# Calculated lattice parameter c and mean nearest-neighbour distance of crystals with the rutile structure that contain oxygen

Consider 9 crystals with the rutile structure that contain oxygen. For each of them, lattice parameter c and mean nearest-neighbour distance were calculated with PBEsol, using Quantum ESPRESSO, and the results are collected in the table.

```
crystal  c (Å)  mean nearest-neighbour distance (Å)
SiO2      2.68                                 1.77
MnO2      2.83                                 1.87
TiO2      2.94                                 1.94
RhO2      3.09                                 1.94
WO2       2.68                                 1.97
TaO2      2.85                                 2.01
AuO2      3.38                                 2.01
SnO2      3.22                                 2.07
Rb2O      4.32                                 2.75
```

Next, set mean nearest-neighbour distance against lattice parameter c. On the whole, the crystals with a larger mean nearest-neighbour distance are those with a larger lattice parameter c. TaO2 runs against this trend. Its mean nearest-neighbour distance is larger than that of RhO2 (2.01 Å against 1.94 Å), yet its lattice parameter c is smaller (2.85 Å against 3.09 Å). The mean nearest-neighbour distance ranges from 1.77 Å for SiO2 up to 2.75 Å for Rb2O.